The table below lists the net spin moment per atom and degree of spin polarisation near the Fermi level of 7 crystals that contain germanium, all calculated with MS2 in VASP. The structures themselves come from an earlier relaxation with PBE, not from the method used for the properties.

| crystal | structure | net moment per atom (μB) | degree of spin polarisation (%) |
|---|---|---|---|
| Mn6GePb | P4/mmm | 1.75 | 61 |
| Mn6GeSn | P4/mmm | 1.71 | 40 |
| MnNiGeSn | F-43m | 1.13 | 6 |
| NdAlGe | I4_1md | 1.10 | 65 |
| V3Ge2Sn2C3 | P3m1 | 0.56 | 18 |
| Co2Ni2SiGe | P3m1 | 0.37 | 14 |
| VGeO4 | Cmmm | 0.17 | 100 |

At one end of the range is VGeO4, whose degree of spin polarisation near the Fermi level is highest in the table at 100 %, and at the other end is MnNiGeSn, whose degree of spin polarisation near the Fermi level is lowest, at 6 %. If you compare the net spin moment per atom with the degree of spin polarisation near the Fermi level crystal by crystal, no clear trend appears. If we separate out the 3 crystals that contain tin, their degree of spin polarisation near the Fermi level averages 21 %, against 60 % for the others.

Not every crystal in this list is necessarily one that can be made. Calculations of this kind cannot settle that question, and some of the crystals exist only on paper.